# Crystals that contain lithium: Fermi velocity and mean nearest-neighbour distance

The table lists the Fermi velocity and mean nearest-neighbour distance of 19 crystals that contain lithium, all calculated with LDA in GPAW. Whether every crystal listed can actually be made was not shown by these calculations. Some exist only on paper.

```json
[
  {"crystal": "LiAlPCl", "structure": "R3m", "mean Fermi velocity (×10⁵ m/s)": 2.358, "mean nearest-neighbour distance (Å)": 2.287},
  {"crystal": "LiAlPI", "structure": "R3m", "mean Fermi velocity (×10⁵ m/s)": 2.842, "mean nearest-neighbour distance (Å)": 2.392},
  {"crystal": "LiVS2", "structure": "P-3m1", "mean Fermi velocity (×10⁵ m/s)": 3.040, "mean nearest-neighbour distance (Å)": 2.381},
  {"crystal": "LiCo2Si", "structure": "Heusler", "mean Fermi velocity (×10⁵ m/s)": 3.711, "mean nearest-neighbour distance (Å)": 2.325},
  {"crystal": "Li2AgSb", "structure": "Heusler", "mean Fermi velocity (×10⁵ m/s)": 6.796, "mean nearest-neighbour distance (Å)": 2.760},
  {"crystal": "Li2AlRh", "structure": "F-43m", "mean Fermi velocity (×10⁵ m/s)": 7.906, "mean nearest-neighbour distance (Å)": 2.550},
  {"crystal": "Li2GaRh", "structure": "F-43m", "mean Fermi velocity (×10⁵ m/s)": 7.923, "mean nearest-neighbour distance (Å)": 2.540},
  {"crystal": "Li3Ga", "structure": "Fm-3m", "mean Fermi velocity (×10⁵ m/s)": 8.337, "mean nearest-neighbour distance (Å)": 2.684},
  {"crystal": "Li2AlPd", "structure": "F-43m", "mean Fermi velocity (×10⁵ m/s)": 8.511, "mean nearest-neighbour distance (Å)": 2.587},
  {"crystal": "Li2AlPt", "structure": "F-43m", "mean Fermi velocity (×10⁵ m/s)": 8.748, "mean nearest-neighbour distance (Å)": 2.575},
  {"crystal": "LiMgAgSn", "structure": "F-43m", "mean Fermi velocity (×10⁵ m/s)": 8.858, "mean nearest-neighbour distance (Å)": 2.837},
  {"crystal": "LiMg2Sn", "structure": "Cm", "mean Fermi velocity (×10⁵ m/s)": 8.968, "mean nearest-neighbour distance (Å)": 2.965},
  {"crystal": "Li2AgSn", "structure": "F-43m", "mean Fermi velocity (×10⁵ m/s)": 10.463, "mean nearest-neighbour distance (Å)": 2.768},
  {"crystal": "LiAg2Ge", "structure": "Heusler", "mean Fermi velocity (×10⁵ m/s)": 10.577, "mean nearest-neighbour distance (Å)": 2.695},
  {"crystal": "Li2AuSn", "structure": "F-43m", "mean Fermi velocity (×10⁵ m/s)": 10.807, "mean nearest-neighbour distance (Å)": 2.757},
  {"crystal": "Li2AuPd", "structure": "Heusler", "mean Fermi velocity (×10⁵ m/s)": 10.808, "mean nearest-neighbour distance (Å)": 2.559},
  {"crystal": "Li2AgSn", "structure": "Heusler", "mean Fermi velocity (×10⁵ m/s)": 11.131, "mean nearest-neighbour distance (Å)": 2.736},
  {"crystal": "LiSb", "structure": "P4/mmm", "mean Fermi velocity (×10⁵ m/s)": 13.397, "mean nearest-neighbour distance (Å)": 3.049},
  {"crystal": "LiTl", "structure": "CsCl type", "mean Fermi velocity (×10⁵ m/s)": 13.460, "mean nearest-neighbour distance (Å)": 2.906}
]
```

The Fermi velocity tended to follow the mean nearest-neighbour distance. Crystals whose mean nearest-neighbour distance was larger generally showed a higher Fermi velocity. Li2AgSb and Li2AuPd went against this. With a mean nearest-neighbour distance of 2.760 Å, Li2AgSb exceeded Li2AuPd, at 2.559 Å, yet the Fermi velocity of Li2AgSb was 6.796 ×10⁵ m/s and thus lower than the 10.808 ×10⁵ m/s of Li2AuPd. A mean Fermi velocity of 6.073 ×10⁵ m/s was found for the 5 crystals that contain aluminium, compared with 9.163 ×10⁵ m/s for the remaining ones. The calculated Fermi velocity was highest for LiTl (13.460 ×10⁵ m/s) and lowest for LiAlPCl (2.358 ×10⁵ m/s).